Single layers: electron affinity and band gap

For 9 single layers we give the electron affinity and band gap. All values were computed with WC using Quantum ESPRESSO 7.5. Before these calculations, the structures were relaxed with PBE.

```
crystal,electron affinity (eV),band gap (eV)
Bi3SbTe3Se3,5.0,0.45
Sc4Te3Se3,4.9,0.66
VReS4,4.5,1.14
CrI3,4.6,1.23
Pb2SO,2.9,1.32
PtSn2S6,4.9,1.44
MoSe2,4.0,1.46
Sc4Se3S3,5.0,1.49
CrBr3,4.8,1.51
```

No consistent trend connects the band gap with the electron affinity in the table. Of all the entries, CrBr3 has the largest band gap, at 1.51 eV. The smallest is that of Bi3SbTe3Se3, at 0.45 eV.